We calculate the band gap and mean nearest-neighbour distance of 9 crystals that contain silicon. We use PBE+SOC and run the calculations in VASP 6.6.1. The table below shows the results.

| crystal | band gap (eV) | mean nearest-neighbour distance (Å) |
|---|---|---|
| Na2CdSi (F-43m) | 0.000 | 3.017 |
| SiGe (NiAs type) | 0.000 | 2.642 |
| WMoSiGe (P3m1) | 0.000 | 2.528 |
| SiGe4Sn3 (P3m1) | 0.000 | 2.578 |
| OsSi (P2_13) | 0.195 | 2.388 |
| SiGe (Amm2) | 0.264 | 2.404 |
| SiGe (wurtzite) | 0.293 | 2.426 |
| SiGe (Imm2) | 0.427 | 2.415 |
| SiGe (Pmm2) | 0.472 | 2.404 |

Compare OsSi with SiGe (Pmm2). The mean nearest-neighbour distance is almost equal (2.388 Å and 2.404 Å). The band gap is not (0.195 eV and 0.472 eV). The table shows a trend. The band gap is usually smaller in crystals whose mean nearest-neighbour distance is larger. OsSi has a mean nearest-neighbour distance of 2.388 Å and a band gap of 0.195 eV. SiGe (Imm2) has a larger mean nearest-neighbour distance, 2.415 Å. Its band gap, 0.427 eV, is nonetheless larger. This pair goes against the trend.